The table lists the mean nearest-neighbour distance and density of states near the Fermi level of 15 crystals that contain molybdenum, calculated with LDA in SIESTA 5.4.2.

| crystal | mean nearest-neighbour distance (Å) | DOS within 0.2 eV of the Fermi level (states/eV per atom) |
|---|---|---|
| Hf2Ti2MoN5 (R3m) | 2.1501 | 0.40 |
| Nb2MoCN2 (P3m1) | 2.1531 | 0.51 |
| IrMoO5 (Amm2) | 1.8738 | 0.26 |
| MoC (WC type) | 2.1741 | 0.21 |
| RuMoGe2 (P2_1) | 2.4580 | 0.64 |
| ReMoSe2S2 (P3m1) | 2.4271 | 0.46 |
| Ru3Mo (P-6m2) | 2.6431 | 0.93 |
| Ni3Mo3SiGe2 (P-6) | 2.3639 | 0.82 |
| CuMo (WC type) | 2.6260 | 0.70 |
| Hf2Nb2MoC5 (R-3m) | 2.2225 | 0.31 |
| NbMoTe2Se2 (P3m1) | 2.6275 | 0.57 |
| NbMoS4 (P-6m2) | 2.4196 | 0.43 |
| W2MoSiC2 (Amm2) | 2.2308 | 0.42 |
| AlMo (R-3m) | 2.7530 | 0.63 |
| TiMo3N2 (Imm2) | 2.0652 | 0.36 |

- On the whole, the density of states near the Fermi level is higher where the mean nearest-neighbour distance is larger.
- Against this tendency, NbMoTe2Se2 has a larger mean nearest-neighbour distance than Ni3Mo3SiGe2 (2.6275 Å against 2.3639 Å) and still a lower density of states near the Fermi level (0.57 states/eV per atom against 0.82 states/eV per atom).
- AlMo has the largest mean nearest-neighbour distance in the table, 2.7530 Å, and IrMoO5 the smallest, 1.8738 Å.